Below are the density of states near the Fermi level, maximum atomic spin moment and degree of spin polarisation near the Fermi level of 11 crystals that contain palladium. They were calculated with LAK. The program was VASP. Before these calculations, the structures were relaxed with another method. That method was PBEsol. The column for mean atomic mass needs no calculation. It is taken from the chemical formula.

| crystal | structure | DOS within 0.2 eV of the Fermi level (states/eV per atom) | max. spin moment of an atom (μB) | degree of spin polarisation (%) | mean atomic mass (u) |
|---|---|---|---|---|---|
| Co6NiPd | Pm | 0.735 | 2.1 | 65 | 64.84 |
| MnCo2Pd2 | R3m | 0.569 | 3.8 | 56 | 77.13 |
| CoPdGe | P4/nmm | 0.419 | 1.2 | 73 | 79.33 |
| FeNiPdRh | Pmmm | 0.396 | 3.4 | 29 | 80.97 |
| VPd3 | I4/mmm | 0.629 | 1.1 | 36 | 92.55 |
| Fe2PdPt | I4/mmm | 0.520 | 3.2 | 57 | 103.30 |
| MnNiPdPt | Pmmm | 0.441 | 3.9 | 26 | 103.78 |
| MnPdTe2 | P-3m1 | 0.453 | 3.9 | 22 | 104.14 |
| Fe3Pd2Re3 | Amm2 | 0.756 | 2.8 | 18 | 117.38 |
| GdPd | Cmcm | 0.570 | 6.9 | 10 | 131.84 |
| MnCoPdPt5 | Pmm2 | 0.586 | 3.9 | 8 | 149.46 |

Crystals with a higher degree of spin polarisation near the Fermi level mostly have a smaller maximum atomic spin moment. Compare MnCo2Pd2 with Fe3Pd2Re3. The degree of spin polarisation near the Fermi level is higher for MnCo2Pd2 (56 % against 18 %). The maximum atomic spin moment is larger for MnCo2Pd2 (3.8 μB against 2.8 μB). This runs against the tendency. The maximum atomic spin moment ranges from 1.1 μB for VPd3 to 6.9 μB for GdPd.